## Overview of density and lattice parameter a for crystals of the Cu3Au type

Below are 10 crystals of the Cu3Au type with their density and lattice parameter a. All values were calculated with EAM in LAMMPS 22 Jul 2025.

```
crystal  density (g/cm³)   a (Å)
Ta3Ag              15.01  4.1597
Co3W               12.22  3.6595
AlCu3               7.54  3.6324
TaAg3              12.25  4.0893
AlAg3               8.63  4.0707
Fe3Co               8.10  3.5944
CoAu3              17.41  3.9574
MgAu3              14.51  4.1289
Ag3Pt              13.52  3.9942
Al3Pb               5.55  4.4164
```

The density is highest for CoAu3, at 17.41 g/cm³, and lowest for Al3Pb, at 5.55 g/cm³. There is no obvious link between the density and the lattice parameter a here. The 3 crystals that contain aluminium have a mean density of 7.24 g/cm³, compared with 13.29 g/cm³ for the rest.